**Crystals of space group Pm: minimum direct gap and effective hole mass**

For 6 crystals of space group Pm, minimum direct gap and effective hole mass were calculated with LDA using VASP. The results are given below. The geometries were taken from a previous relaxation with rVV10. Mean atomic masses are derived from the formulas, not from the calculations.

| crystal | minimum direct gap (eV) | hole mass (mₑ) | mean atomic mass (u) |
|---|---|---|---|
| Ge4TeSeS2 | 0.755 | 0.37 | 70.15 |
| WMo3Se12 | 0.320 | 0.42 | 88.71 |
| Ge4Sn4TeSe7 | 0.653 | 0.46 | 90.36 |
| Sn4TeSeS2 | 0.752 | 0.91 | 93.19 |
| MgGeSn2O4 | 1.963 | 1.14 | 49.79 |
| WMo3O12 | 2.285 | 1.74 | 41.48 |

A larger minimum direct gap mostly goes with a lower mean atomic mass in this table. The tendency does not hold for Sn4TeSeS2 compared with WMo3Se12. With minimum direct gap values of 0.752 eV and 0.320 eV, their mean atomic masses are 93.19 u and 88.71 u, so the mean atomic mass of Sn4TeSeS2 is higher.